Band gap, refractive index and birefringence for a set of crystals that contain fluorine

We calculated the band gap, refractive index and birefringence of 7 crystals that contain fluorine with r2SCAN in the unnamed code, and the table summarizes the results. We took the structures as relaxed with PBE and did not relax them again. These results do not establish that every crystal listed can be made. Some exist only as computed structures.

| crystal | structure | band gap (eV) | long-wavelength refractive index | birefringence, extraordinary less ordinary index |
|---|---|---|---|---|
| LiAgF2 | R-3m | 2.212 | 1.875 | −0.22 |
| Pb2BrClF2 | P4mm | 3.458 | 2.105 | −0.18 |
| SnF2 | P4_12_12 | 3.666 | 1.754 | 0.01 |
| LiInTl2F6 | Fm-3m | 4.545 | 1.715 | 0.00 |
| Tl2SnF6 | P-3m1 | 4.922 | 1.651 | −0.04 |
| CsTlSnF6 | P3m1 | 5.524 | 1.493 | −0.06 |
| Cs2SnF6 | P-3m1 | 6.227 | 1.458 | −0.02 |

Looking at the band gap column, the largest value is 6.227 eV for Cs2SnF6 and the smallest is 2.212 eV for LiAgF2. Crystals with a higher refractive index mostly have a smaller band gap, though this is a tendency and not a strict rule. Pb2BrClF2 and LiAgF2 go against this trend. Pb2BrClF2 has the higher refractive index of the two (2.105 against 1.875), yet its band gap (3.458 eV) is larger than that of LiAgF2 (2.212 eV). The mean band gap is 5.085 eV for the 4 crystals that contain tin and 3.405 eV for all others.